Calculations with VASP at the TPSS level furnish the band gaps of the 11 crystals that contain zirconium collected in the following table. Structural relaxation had been carried out in advance with PBE. Unlike the other columns, the mean atomic mass is fixed by the formula alone and was not calculated.

| crystal | structure | mean atomic mass (u) | band gap (eV) |
|---|---|---|---|
| Zr3Hf2Se10 | I4/mmm | 94.69 | 0.0 |
| ZrHfN | Cmmm | 94.57 | 0.0 |
| ZrHfPb2O6 | P4/mmm | 78.01 | 2.4 |
| CaZrSi2Sn2 | Imm2 | 70.82 | 0.0 |
| PbZrO3 | Amm2 | 69.28 | 2.7 |
| Zr4HfTaNbN7 | Cm | 65.38 | 0.0 |
| ZrTa2HgO8 | Cm | 65.14 | 1.8 |
| BaZr2PbO6 | Pmm2 | 62.30 | 3.4 |
| Ba2ZrTiO6 | Pmm2 | 50.97 | 2.4 |
| Zr2HfTiO8 | Pm | 44.73 | 3.1 |
| SrZrAl2O6 | R32 | 32.88 | 3.6 |

The 7 crystals that contain oxygen have a mean band gap of 2.8 eV, the remainder one of 0.0 eV. On the whole, crystals with a larger band gap have a lower mean atomic mass, though the tendency is not without exceptions. Compare ZrHfPb2O6 with Zr4HfTaNbN7. With 2.4 eV against 0.0 eV, ZrHfPb2O6 has a larger band gap, yet its mean atomic mass of 78.01 u is higher than the 65.38 u of Zr4HfTaNbN7. Not all of these crystals need be obtainable in practice, and calculations of this sort cannot settle the matter. Some exist only on paper.